The table lists density of states near the Fermi level and net spin moment per atom for 18 crystals that contain nickel, all computed with PBEsol in GPAW.

```
crystal    structure  DOS within 0.2 eV of the Fermi level (states/eV per atom)  net moment per atom (μB)
La2MnNiS6      Fm-3m                                                       0.33                      0.34
NbMn2NiO6         R3                                                       0.46                      0.90
Fe2NiPd       P4/mmm                                                       0.61                      1.62
FeNi2Pd         Pmm2                                                       0.76                      1.16
Mn2NiPt       P4/mmm                                                       0.77                      2.01
Fe3Ni4Pt        Pmmm                                                       0.86                      1.37
AlGaNi6       P4/mmm                                                       0.89                      0.18
Fe4CoNi3      I4/mmm                                                       0.90                      1.64
MnFe3Ni4        P2/m                                                       0.95                      1.45
Fe5CoNiPt     P4/mmm                                                       1.01                      1.91
Co3NiCu4          C2                                                       1.03                      0.64
FeNiGe      P6_3/mmc                                                       1.05                      0.70
Co2NiIr        P-6m2                                                       1.27                      1.13
Co3Ni3Sn2       Pmm2                                                       1.33                      0.43
NiPt            Imm2                                                       1.56                      0.49
Ni3Pd         P2_1/m                                                       1.61                      0.58
MnCoNi2        F-43m                                                       1.65                      1.38
NiPt           P-3m1                                                       1.88                      0.51
```

The net spin moment per atom says little about the density of states near the Fermi level here. The density of states near the Fermi level ranges from 0.33 states/eV per atom for La2MnNiS6 to 1.88 states/eV per atom for NiPt (P-3m1).